Calculated distance to the site's neighbours, change in volume per atom and density of states near the Fermi level across point defects in crystals that contain hafnium

The table lists 16 point defects in crystals that contain hafnium. For each one it gives the distance to the site's neighbours, change in volume per atom and density of states near the Fermi level. All values were calculated with PBEsol in VASP.

| crystal | crystal structure | defect | mean distance to neighbours (Å) | change in volume (%) | DOS within 0.4 eV of the Fermi level (states/eV per atom) |
|---|---|---|---|---|---|
| HfIr3 | Cu3Au type | Zr-doped, cell of 32 atoms | 2.781 | 0.14 | 0.73 |
| HfTiSiC | Pmn2_1 | 25% O | 2.361 | 4.54 | 0.49 |
| HfTi2N3 | P-3m1 | 16.7% Se | 2.685 | 11.22 | 0.43 |
| Hf2Nb2PC2N | I4/mmm | O-doped, cell of 32 atoms | 2.422 | 0.60 | 0.40 |
| Hf3W3C5 | Cm | 11.1% Ta | 2.192 | -0.68 | 0.35 |
| Zr2Hf2TiN5 | R-3m | 25% Ta | 2.200 | -1.28 | 0.34 |
| HfSnTe2S2 | Imma | Sb-doped, cell of 24 atoms | 2.959 | -1.05 | 0.33 |
| ZrHfSi2 | Pmc2_1 | 12.5% W | 2.688 | -1.28 | 0.33 |
| ZrHf5N6 | C2/m | 5.56% O | 2.326 | 0.11 | 0.31 |
| Zr2HfN3 | P-3m1 | 12.5% Ta | 2.231 | -1.10 | 0.30 |
| Hf5CN4 | Immm | 12.5% Cl | 2.519 | 4.92 | 0.29 |
| Hf2CO | R-3m | 14.3% N | 2.217 | -0.62 | 0.28 |
| Zr3HfCN3 | I4mm | 16.7% O | 2.352 | 0.16 | 0.28 |
| Hf3CN2 | P6_322 | 8.33% Se | 2.476 | 3.42 | 0.27 |
| HfTi3C3N | R3m | Zr-doped, cell of 32 atoms | 2.240 | 0.27 | 0.20 |
| HfB2 | P6/mmm | 25% Pb | 2.616 | 7.43 | 0.15 |

There is no obvious pattern between the density of states near the Fermi level and the distance to the site's neighbours in these data. The density of states near the Fermi level ranges from 0.15 states/eV per atom for HfB2 with 25% Pb up to 0.73 states/eV per atom for Zr-doped HfIr3.